The table lists the volume per atom and band gap of 17 crystals that contain aluminium, calculated with r2SCAN+rVV10 in the unnamed plane-wave code.

```
crystal         structure  volume per atom (Å³)  band gap (eV)
YScAl3GaN6             C2                10.030           2.19
TaAlC2             P4/mmm                10.420           0.00
ScAl3N4             P-43m                11.338           3.72
Al6CoNi3Ru2          Cmmm                12.113           0.00
ScAlN2              I-42d                12.254           3.11
AlIn2Fe3Co6          Immm                12.395           0.00
Al3NiRh2           P4/mmm                12.662           0.00
Al3NiPtRu            P4mm                13.040           0.00
Al3Co            P6_3/mmc                13.693           0.00
Al2Co        antifluorite                14.666           0.00
Nb2Al3Cu         P6_3/mmc                14.998           0.00
Al3Ir2              P-3m1                15.398           0.00
AlAg            CsCl type                16.207           0.00
Nb3Al               Pm-3n                17.292           0.00
Al2AsP                R3m                21.564           1.68
Al2GaSbAsP             P1                23.708           1.41
AlGeTe3             P-31m                29.859           1.36
```

At the two ends of the volume per atom range are AlGeTe3, with 29.859 Å³, and YScAl3GaN6, with 10.030 Å³. The band gap and the volume per atom show no clear relation in this table. Crystals that contain nitrogen (3 of them) average 11.207 Å³ in volume per atom, compared with 16.287 Å³ for the remaining entries.